## Computed electron–phonon coupling constant and minimum optical phonon frequency in crystals that contain zirconium

In this table you will find 12 crystals that contain zirconium. I computed their electron–phonon coupling constant and minimum optical phonon frequency with PBEsol, running the unnamed code. The column with the mean atomic mass needs no calculation, since the formula already fixes it.

| crystal | electron–phonon coupling λ | min. optical phonon at Γ (cm⁻¹) | mean atomic mass (u) |
|---|---|---|---|
| ZrNbC2 (P4/mmm) | 0.63 | 221.32 | 52.0 |
| ZrP (P6_3/mmc) | 0.21 | 109.52 | 61.1 |
| Zr3HfN4 (Cmmm) | 0.69 | 135.47 | 63.5 |
| Zr3C (R-3c) | 0.76 | 92.53 | 71.4 |
| ZrHf3N4 (Pm-3m) | 0.70 | 145.99 | 85.3 |
| ZrNbCN (P3m1) | 0.28 | 189.62 | 52.5 |
| Zr2CN (R-3m) | 0.45 | 172.66 | 52.1 |
| ZrHfTa2Si2 (Fmm2) | 0.36 | 115.78 | 114.6 |
| ZrTaAl2 (P4/mmm) | 0.47 | 103.11 | 81.5 |
| Zr2HfCN2 (P3m1) | 0.58 | 126.23 | 66.8 |
| Zr2Hf2O (P4/mmm) | 0.39 | 108.57 | 111.1 |
| ZrSi2 (Fddd) | 0.36 | 169.52 | 49.1 |

Of the crystals in the table, Zr3C has the largest electron–phonon coupling constant (0.76) and ZrP the smallest (0.21). Here electron–phonon coupling constant and mean atomic mass do not follow each other in any obvious way.